**Calculated formation energy and volume per atom of crystals that contain scandium**

For 8 crystals that contain scandium, the formation energy and volume per atom were calculated with PBEsol, using VASP, and the results are collected in the following table. The mean atomic mass is not a result of the calculations but follows directly from the chemical formula.

| crystal | structure | mean atomic mass (u) | formation energy (eV/atom) | volume per atom (Å³) |
|---|---|---|---|---|
| ScAl3N4 | P3m1 | 22.7 | -1.5128 | 11.36 |
| Sc5Al3N8 | R-3m | 26.1 | -1.7618 | 10.12 |
| Sc6AlGaN8 | C2 | 29.9 | -1.7008 | 10.67 |
| Sc3GaN4 | Pm-3m | 32.6 | -1.5534 | 10.86 |
| YScGa2O6 | P2_1/c | 36.9 | -2.6667 | 11.66 |
| RbScNb2O6 | I-42m | 41.2 | -2.6057 | 12.19 |
| ScGaP | P-62m | 48.6 | -0.6966 | 16.64 |
| LiScSe2 | I4_1/amd | 52.5 | -1.5813 | 19.79 |

The highest formation energy in the table is found for ScGaP, at -0.6966 eV/atom, and the lowest formation energy for YScGa2O6, at -2.6667 eV/atom. If the crystals are sorted by formation energy, the values of volume per atom show no recognisable trend. Although the formation energy is almost equal for Sc3GaN4 (-1.5534 eV/atom) and LiScSe2 (-1.5813 eV/atom), a clear difference in volume per atom is found, 10.86 Å³ compared with 19.79 Å³.